For this part of the report, 14 crystals of space group Pmm2 that contain nitrogen were calculated with SCAN in VASP 6.6.1, and their mean nearest-neighbour distance and density of states near the Fermi level are given in the table.

| crystal | mean nearest-neighbour distance (Å) | DOS within 0.2 eV of the Fermi level (states/eV per atom) |
|---|---|---|
| ZrTiTa2N4 | 2.177 | 0.33 |
| TaNbCN | 2.224 | 0.50 |
| TiVN2 | 2.079 | 0.76 |
| NbMoCN | 2.197 | 0.14 |
| TaVN2 | 2.135 | 0.08 |
| VMoN2 | 2.105 | 0.46 |
| TaNbN2 | 2.214 | 0.04 |
| VWN2 | 2.111 | 0.45 |
| BaCaIN | 2.599 | 0.06 |
| La2WMoN6 | 2.010 | 0.07 |
| AlGaSbN | 2.136 | 0.28 |
| AlGaAsN | 2.093 | 0.10 |
| NbVN2 | 2.131 | 0.11 |
| B4AsN3 | 1.644 | 0.01 |

The density of states near the Fermi level ranged from 0.01 states/eV per atom for B4AsN3 to 0.76 states/eV per atom for TiVN2. I looked for a link between mean nearest-neighbour distance and density of states near the Fermi level but found none that was clear in these data.

It should be kept in mind that calculations of this kind cannot tell whether every one of these crystals can be made. Some have only been proposed on paper.